# Calculated density, volume per atom and formation energy across crystals of space group R3m that contain sulfur

The values of density, volume per atom and formation energy in the table come from PBE calculations in the unnamed code on 7 crystals of space group R3m that contain sulfur.

<table>
<tr><th>crystal</th><th>density (g/cm³)</th><th>volume per atom (Å³)</th><th>formation energy (eV/atom)</th></tr>
<tr><td>LiZrS2</td><td>3.689</td><td>18.261</td><td>−1.5313</td></tr>
<tr><td>CaMg2HgS4</td><td>4.282</td><td>20.240</td><td>−1.2034</td></tr>
<tr><td>Cd8TeSe4S3</td><td>5.140</td><td>29.056</td><td>−0.6001</td></tr>
<tr><td>Cd3Hg2SeS4</td><td>5.798</td><td>27.081</td><td>−0.4488</td></tr>
<tr><td>Tl3AsS3</td><td>6.363</td><td>29.238</td><td>−0.3202</td></tr>
<tr><td>GeSn4Te2S3</td><td>5.495</td><td>27.161</td><td>−0.2861</td></tr>
<tr><td>In2CS</td><td>5.272</td><td>21.553</td><td>0.2356</td></tr>
</table>

Crystals with a higher density mostly have a larger volume per atom as well. Cd3Hg2SeS4 and Cd8TeSe4S3 run against this tendency: Cd3Hg2SeS4 has the higher density of the two (5.798 g/cm³ against 5.140 g/cm³), yet its volume per atom, 27.081 Å³, is smaller than that of Cd8TeSe4S3, 29.056 Å³.

The density in g/cm³ is 1.6605 times the mean atomic mass in u divided by the volume per atom in Å³. Of all entries, Tl3AsS3 has the highest density, at 6.363 g/cm³, and LiZrS2 has the lowest, at 3.689 g/cm³.